Data set: films that contain zinc and their electron affinity and surface energy

This exercise uses calculated data for 12 films that contain zinc. The table gives electron affinity and surface energy, obtained with PBE in Quantum ESPRESSO 7.5.

| crystal | crystal structure | film | electron affinity (eV) | surface energy (J/m²) |
|---|---|---|---|---|
| ZnSn2O5(001) | Cmcm | 5.2 Å | 6.1 | 1.64 |
| MgZnCdO3(11-20) | P3m1 | 9.4 Å | 4.3 | 1.24 |
| ZnSnAsP(11-20) | R3m | 4.1 Å | 4.2 | 0.40 |
| ZnWO4(010) | P2/c | 5.8 Å | 3.9 | 0.24 |
| Zn3Cd2S5(11-20) | R3m | 6.0 Å | 3.9 | 0.35 |
| CdZnS2(10-10) | P6_3mc | 3.5 Å | 3.8 | 0.24 |
| Zn3Te2S(010) | Cm | 6.3 Å | 3.7 | 0.27 |
| ZnSiN2(010) | Pna2_1 | 15.8 Å | 3.5 | 1.91 |
| LiZnP(110) | half-Heusler | 6.1 Å | 3.5 | 0.61 |
| Li2Zn2AsP(11-20) | R3m | 6.2 Å | 3.5 | 0.54 |
| LiZnN(110) | half-Heusler | 10.4 Å | 3.2 | 0.99 |
| MgZn4Te5(11-20) | R3m | 4.4 Å | 3.1 | 0.19 |

For ZnSn2O5(001) the electron affinity is 6.1 eV, the largest value in the table. For MgZn4Te5(11-20) it is 3.1 eV, the smallest value. We look for a trend between the electron affinity and the surface energy. This table shows none. Split the table into two groups. The 3 crystals that contain oxygen have a mean electron affinity of 4.8 eV. The others have a mean of 3.6 eV.